The table below holds calculated values of Young's modulus, lattice parameter c, transverse speed of sound and density for 6 crystals of space group Aem2. All of them come from PBEsol runs in the unnamed plane-wave code.

| crystal | Young's modulus (GPa) | c (Å) | transverse speed of sound (km/s) | density (g/cm³) |
|---|---|---|---|---|
| VMoSi2Ge2 | 341.69 | 7.99 | 4.5 | 7.0 |
| Hf3TaSiC | 298.77 | 8.68 | 3.0 | 13.4 |
| Hf3TaSiGe | 270.67 | 9.15 | 2.9 | 12.7 |
| CdCu2SiTe4 | 47.14 | 11.94 | 1.7 | 5.9 |
| CdCu2SnTe4 | 40.56 | 12.26 | 1.6 | 6.1 |
| Li2HgSiSe4 | 35.09 | 10.95 | 1.6 | 4.8 |

Crystals with a higher Young's modulus mostly have a higher transverse speed of sound as well.